Films that contain silicon and their ionisation energy and minimum direct gap

For 13 films that contain silicon, we compute the ionisation energy and minimum direct gap with PBE, using GPAW with local orbitals, and collect the results in the table below.

| crystal | crystal structure | film | ionisation energy (eV) | minimum direct gap (eV) |
|---|---|---|---|---|
| SiGeO4(110) | I4_1md | 8.7 Å | 8.179 | 2.65 |
| SiO2(100) | rutile | 19.0 Å | 8.157 | 4.34 |
| K2SiF6(110) | – | 12 Å, F at the surface | 8.058 | 6.45 |
| TiSiO4(100) | Pmn2_1 | 7.1 Å | 5.855 | 1.41 |
| Si3N4(0001) | P6_3/m | 4.4 Å | 5.683 | 1.30 |
| SiC(110) | zinc blende | 7.8 Å, H-capped | 5.038 | 2.27 |
| Si5Sn(11-20) | P3m1 | 4.0 Å, H-capped | 5.036 | 2.15 |
| CdSiN2(11-20) | R3m | 9.5 Å | 4.951 | 0.35 |
| SiGe2Sn3C6(010) | Cm | 10.2 Å | 4.891 | 0.66 |
| Si3GeSn2(11-20) | P3m1 | 8.4 Å, H-capped | 4.577 | 1.34 |
| Si2Ge(010) | Imm2 | 17.7 Å, H-capped | 4.433 | 0.95 |
| K2SiBrF5(110) | – | 12 Å, Br at the surface | 4.066 | 1.45 |
| Mg4SiGe(11-20) | R-3m | 4.5 Å | 3.742 | 0.39 |

At 6.45 eV, the minimum direct gap of K2SiF6(110) is the largest minimum direct gap in the table. The smallest minimum direct gap belongs to CdSiN2(11-20), with 0.35 eV. The minimum direct gap and the ionisation energy mostly rise together: a larger minimum direct gap usually comes with a higher ionisation energy. The trend breaks for K2SiBrF5(110) and CdSiN2(11-20). Although the minimum direct gap of K2SiBrF5(110) is larger (1.45 eV, compared with 0.35 eV for CdSiN2(11-20)), the ionisation energy of K2SiBrF5(110) is lower (4.066 eV, compared with 4.951 eV).